Below are calculated density, net spin moment per atom and mean nearest-neighbour distance for 10 crystals of space group Imma. The method throughout is PBE, and the code is VASP.

| crystal | density (g/cm³) | net moment per atom (μB) | mean nearest-neighbour distance (Å) |
|---|---|---|---|
| LiNbFeO4 | 4.523 | 0.571 | 2.0224 |
| VCrO4 | 4.077 | 0.500 | 1.7743 |
| CoPd | 10.306 | 1.077 | 2.6497 |
| GaInCuO4 | 6.160 | 0.143 | 2.0400 |
| CrAlCdS4 | 3.842 | 0.429 | 2.4446 |
| LiMnFeO4 | 4.326 | 0.839 | 1.9187 |
| MnFeAgO4 | 5.750 | 1.015 | 1.9895 |
| CoRh | 10.548 | 1.107 | 2.6089 |
| VSnS4 | 3.750 | 0.166 | 2.4249 |
| LaMnCo | 8.064 | 1.047 | 2.7151 |

On the whole, the density goes up as the net spin moment per atom goes up. Expect some exceptions. Take VCrO4 (net spin moment per atom 0.500 μB, density 4.077 g/cm³) and GaInCuO4 (net spin moment per atom 0.143 μB, density 6.160 g/cm³). The first has the larger net spin moment per atom, but its density is lower, which goes against the trend.

A calculation like this cannot show whether each crystal can be made, and a few of them are known only on paper.